We report here the maximum zone-centre phonon frequency without LO shift and effective hole mass of 10 crystals that contain gallium, as calculated at the PBEsol level in VASP 6.6.1.

```
crystal     structure  max. phonon at Γ, no LO shift (cm⁻¹)  hole mass (mₑ)
Zn2GaAgSe4      I-42m                                   247           0.203
Al4GaSb5         Imm2                                   318           0.144
AlGa4InAs6         Cm                                   350           0.080
Ga2In3P5           C2                                   360           0.159
Al4GaAs3P2      I-4m2                                   428           0.249
AlGa3P4         I-42m                                   439           0.242
AlGa4AsP4         R3m                                   445           0.215
YSc2GaN4       I4/mmm                                   518           0.403
Sc3GaN4         P-43m                                   623           2.336
Ga2InBiO6       P-3m1                                   651           2.019
```

- Values of the effective hole mass range from 0.080 mₑ for AlGa4InAs6 to 2.336 mₑ for Sc3GaN4.
- Crystals with a larger effective hole mass generally have a higher maximum zone-centre phonon frequency without LO shift as well.
- This tendency is not without exceptions. Zn2GaAgSe4 has a larger effective hole mass than AlGa4InAs6 (0.203 mₑ against 0.080 mₑ), yet its maximum zone-centre phonon frequency without LO shift is lower (247 cm⁻¹ against 350 cm⁻¹).

Not all of the crystals listed need be obtainable in practice. Calculations such as these do not address that question, and some of the structures exist only on paper.